**Calculated density, formation energy and volume per atom of crystals that contain antimony**

The table below lists the density, formation energy and volume per atom of 11 crystals that contain antimony. All values were calculated with PBEsol in VASP.

```
crystal      structure  density (g/cm³)  formation energy (eV/atom)  volume per atom (Å³)
AgSb              P3m1            8.752                      0.1494                  21.8
In3TlSb4          P3m1            6.120                      0.0012                  35.1
Nb4Bi2SbAs          Pc            9.898                     -0.0780                  20.7
AlIn5Sb6            Cm            5.472                     -0.0789                  33.7
AlGa5Sb6            R3            5.337                     -0.1075                  28.7
AlGa4Sb3As2        R3m            5.163                     -0.1611                  26.4
Li2AgSb          F-43m            5.770                     -0.4760                  17.5
Sr4BiSb4P3        I4mm            5.266                     -0.5918                  29.9
Mg4SbBr2N        I-4m2            3.915                     -0.7368                  20.8
K2AuSbCl6        Fm-3m            3.524                     -1.1349                  28.7
Na3SbO3          I-43m            3.717                     -1.5998                  15.2
```

The formation energy ranges from -1.5998 eV/atom for Na3SbO3 to 0.1494 eV/atom for AgSb. The table shows a tendency for the density to grow as the formation energy grows. The tendency does not hold for AlGa5Sb6 and Li2AgSb. Of the two, AlGa5Sb6 has the higher formation energy, at -0.1075 eV/atom compared with -0.4760 eV/atom. Its density, however, is lower: 5.337 g/cm³ compared with 5.770 g/cm³. The formation energy hardly separates Nb4Bi2SbAs (-0.0780 eV/atom) from AlIn5Sb6 (-0.0789 eV/atom). The density does, with 9.898 g/cm³ against 5.472 g/cm³.